Computed distance to the site's neighbours and change in volume per atom of point defects in crystals that contain mercury

For 6 point defects in crystals that contain mercury I computed distance to the site's neighbours and change in volume per atom at the PBEsol level in SIESTA. The table gives the values.

```
crystal	crystal structure	defect	mean distance to neighbours (Å)	change in volume (%)
ZnHg3Te4	P-4m2	8.33% Cu	2.580	-2.3
Li4HgP2	R-3m	Mg-doped, cell of 28 atoms	2.735	-1.1
GaCuHg2S4	I-4	10% Ag	2.503	-0.7
Cd3HgS4	Amm2	Ga-doped, cell of 32 atoms	2.356	-0.3
Hg4Te3Se	P-43m	8.33% Sb	2.727	-0.3
Zn3HgTe2S2	P3m1	12.5% Cl	2.704	2.4
```

Of all the crystals, Zn3HgTe2S2 with 12.5% Cl has the largest change in volume per atom, at 2.4 %, and ZnHg3Te4 with 8.33% Cu has the smallest, at -2.3 %. In this table, knowing the distance to the site's neighbours of a crystal tells me little about its change in volume per atom.